The table below lists the elastic constant C44 and Poisson's ratio of 11 crystals of space group P-6m2, calculated with SevenNet-0 in SevenNet 0.13.0. Only the mean atomic mass stands apart from the calculated values, because it is determined by the formula.

| crystal | C44 (GPa) | Poisson's ratio | mean atomic mass (u) |
|---|---|---|---|
| Zn5Co3Ru2 | 9.55 | 0.4187 | 70.6 |
| ZrHf3N4 | 102.24 | 0.3221 | 85.3 |
| Co3Cu | 21.08 | 0.3683 | 60.1 |
| Hf2V | 15.77 | 0.4090 | 136.0 |
| Cs2TiPCl | 6.05 | 0.3525 | 76.0 |
| CoNiPd2 | 41.86 | 0.3599 | 82.6 |
| ZrMo3N4 | 58.79 | 0.4153 | 54.4 |
| V2W3C5 | 107.01 | 0.3328 | 71.3 |
| W2MoC3 | 139.84 | 0.3392 | 83.3 |
| ScAlIn2O6 | 69.58 | 0.3346 | 39.8 |
| YFeNi3Pt | 47.06 | 0.3484 | 86.0 |

The Poisson's ratio ranges from 0.3221 for ZrHf3N4 up to 0.4187 for Zn5Co3Ru2. On the whole, crystals with a higher elastic constant C44 tend to have a lower Poisson's ratio, although the trend is not without exceptions. Looking closely, ZrMo3N4 and Cs2TiPCl do not fit the pattern. The elastic constant C44 is 58.79 GPa for ZrMo3N4 and 6.05 GPa for Cs2TiPCl, while the Poisson's ratio is 0.4153 for ZrMo3N4 and 0.3525 for Cs2TiPCl, so the Poisson's ratio of ZrMo3N4 is higher. Another case of this kind is W2MoC3 set beside ZrHf3N4: the elastic constant C44 of W2MoC3 is higher (139.84 GPa versus 102.24 GPa), whereas its Poisson's ratio is higher, 0.3392 against 0.3221 for ZrHf3N4.

Whether all of these crystals can be made is not something calculations of this kind reveal, and some exist only on paper.